The table below lists the surface energy, mean nearest-neighbour distance, density of states near the Fermi level and work function of 8 films that contain molybdenum, all calculated with PBEsol in Quantum ESPRESSO 7.5.

\begin{tabular}{lrrrrrr}
\hline
crystal & crystal structure & film & surface energy (J/m²) & mean nearest-neighbour distance (Å) & DOS within 0.2 eV of the Fermi level (states/eV per atom) & work function (eV) \\
\hline
WMoN(110) & Imma & 7.4 Å & 3.0 & 2.02 & 0.592 & 4.4 \\
MoP(11-20) & P6\_3/mmc & 4.8 Å & 2.4 & 2.36 & 0.658 & 4.5 \\
NiMo2(101) & I4/mcm & 5.5 Å & 3.1 & 2.42 & 1.121 & 4.6 \\
RuMoSi(110) & half-Heusler & 10.2 Å & 2.7 & 2.43 & 0.648 & 4.5 \\
TiMoSi2(010) & P2\_1/m & 6.0 Å & 2.2 & 2.43 & 0.791 & 4.4 \\
TiMo2(010) & P2\_1/m & 8.8 Å & 2.7 & 2.60 & 1.088 & 4.6 \\
NiMo3(111) & Cu3Au type & 6.6 Å & 2.9 & 2.64 & 1.304 & 4.9 \\
NbMo5(010) & Cmmm & 6.7 Å & 3.1 & 2.67 & 0.946 & 4.8 \\
\hline
\end{tabular}

A larger work function mostly comes with a higher density of states near the Fermi level in this table, though not in every case. Exceptions exist. Take RuMoSi(110): its work function, 4.5 eV, is larger than that of TiMoSi2(010), 4.4 eV. Yet its density of states near the Fermi level, 0.648 states/eV per atom, is lower than that of TiMoSi2(010), 0.791 states/eV per atom.